**Net spin moments per atom of crystals with the cubic Laves structure that contain iron**

Here are 6 crystals with the cubic Laves structure that contain iron. The columns show net spin moments per atom. These are calculated values. The method is PBE, and the program is CP2K 2026.2. A separate method was used for the structures. They were relaxed with PBEsol first. The atomic mass column needs no calculation. The formula fixes it.

| crystal | net moment per atom (μB) | mean atomic mass (u) |
|---|---|---|
| HfFe2 | 1.1 | 96.7 |
| LuFe2 | 1.0 | 95.6 |
| ZrFe2 | 1.0 | 67.6 |
| YFe2 | 1.1 | 66.9 |
| ScFe2 | 0.9 | 52.2 |
| AlFe2 | 1.2 | 46.2 |

The top value of the net spin moment per atom belongs to AlFe2: 1.2 μB. The bottom value belongs to ScFe2: 0.9 μB. There is no clear trend between the net spin moment per atom and the mean atomic mass. High and low values are mixed.